Point defects in crystals that contain selenium compared by maximum atomic spin moment and maximum gap near the Fermi level

Each row is one of 8 point defects in crystals that contain selenium, with its calculated maximum atomic spin moment and maximum gap near the Fermi level. The method was PBEsol, and the program was GPAW.

```
crystal    crystal structure                                                                       defect  max. spin moment of an atom (μB)  max. gap near the Fermi level (eV)
VAlSe4                   I-4  V-on-Al antisite, +1.2% biaxial strain in the (001) plane, cell of 30 atoms                              0.90                                0.26
LiGaSe2                P-4m2                                                   Co-doped, cell of 32 atoms                              1.66                                0.37
GeSn2Se5S                  –                                                              16.7% In, sheet                              0.09                                0.39
MoSe2                      –                                            Fe-doped, sheet, cell of 36 atoms                              1.28                                0.44
Ga2HgSe4                 I-4                                   Ga vacancy (site 2 of 2), cell of 34 atoms                              0.09                                0.69
NaInSe2                 R-3m                                                    P-doped, cell of 28 atoms                              0.11                                0.91
Al2SeS                     –                                   Al-on-Se antisite, sheet, cell of 36 atoms                              0.06                                0.95
GaSe                       –                                                              5.56% Hg, sheet                              0.06                                2.03
```

Maximum gap near the Fermi level and maximum atomic spin moment run in opposite directions, as a rule. A larger maximum gap near the Fermi level mostly comes with a smaller maximum atomic spin moment. Exceptions exist. Take P-doped NaInSe2: its maximum gap near the Fermi level, 0.91 eV, is larger than that of GeSn2Se5S with 16.7% In, 0.39 eV. Yet its maximum atomic spin moment, 0.11 μB, is larger than that of GeSn2Se5S with 16.7% In, 0.09 μB. The maximum gap near the Fermi level of GaSe with 5.56% Hg is the largest here, at 2.03 eV. That of the V-on-Al antisite in VAlSe4 is the smallest, at 0.26 eV.